**Shear modulus and band gap for crystals that contain bismuth**

This data set lists the shear modulus and band gap of 9 crystals that contain bismuth. All values were calculated with PBEsol in VASP.

```json
[
  {"crystal": "LaSc2BiO6", "structure": "R3", "shear modulus (GPa)": 64.32, "band gap (eV)": 2.97},
  {"crystal": "YScNi2Bi2", "structure": "P-4m2", "shear modulus (GPa)": 56.81, "band gap (eV)": 0.17},
  {"crystal": "Li2ScBiS4", "structure": "C2/m", "shear modulus (GPa)": 31.02, "band gap (eV)": 1.48},
  {"crystal": "AlGaBiAs", "structure": "I2_12_12_1", "shear modulus (GPa)": 29.70, "band gap (eV)": 0.00},
  {"crystal": "AgPd2Bi", "structure": "Heusler", "shear modulus (GPa)": 24.75, "band gap (eV)": 0.00},
  {"crystal": "Li12Bi3Sb", "structure": "Pm-3m", "shear modulus (GPa)": 24.50, "band gap (eV)": 0.39},
  {"crystal": "Al2GaBi3", "structure": "Imm2", "shear modulus (GPa)": 21.56, "band gap (eV)": 0.00},
  {"crystal": "In4BiSbP2", "structure": "Pmm2", "shear modulus (GPa)": 21.09, "band gap (eV)": 0.00},
  {"crystal": "Na3BiSe4", "structure": "I-43m", "shear modulus (GPa)": 3.77, "band gap (eV)": 0.00}
]
```

Sorting the table by shear modulus shows that the band gap is mostly larger where the shear modulus is higher, though not in every case. The trend does not hold for AlGaBiAs and Li12Bi3Sb. Although AlGaBiAs has the higher shear modulus of the two (29.70 GPa versus 24.50 GPa), its band gap of 0.00 eV is smaller than that of Li12Bi3Sb (0.39 eV).